All values of lattice parameter a and Debye temperature in this table come from LDA calculations performed with VASP 6.6.1 on 12 crystals with the fluorite structure.

| crystal | a (Å) | elastic Debye temperature (K) |
|---|---|---|
| BaCl2 | 7.1654 | 208 |
| SrCl2 | 6.8125 | 251 |
| CaCl2 | 6.5275 | 299 |
| PtSn2 | 6.4205 | 193 |
| PdSn2 | 6.3953 | 200 |
| RhSn2 | 6.2781 | 242 |
| BaH2 | 6.1827 | 261 |
| LaH2 | 5.5590 | 333 |
| CeO2 | 5.3629 | 489 |
| ZrO2 | 5.0326 | 647 |
| HfO2 | 4.9849 | 514 |
| VO2 | 4.6555 | 774 |

Moving to entries with a larger lattice parameter a, one usually finds that the Debye temperature is lower. An exception is SrCl2: its lattice parameter a (6.8125 Å) is larger than that of PdSn2 (6.3953 Å), yet its Debye temperature, 251 K, is higher than that of PdSn2 (200 K). On average, crystals that contain oxygen (4 of them) show a Debye temperature of 606 K, and the others one of 248 K.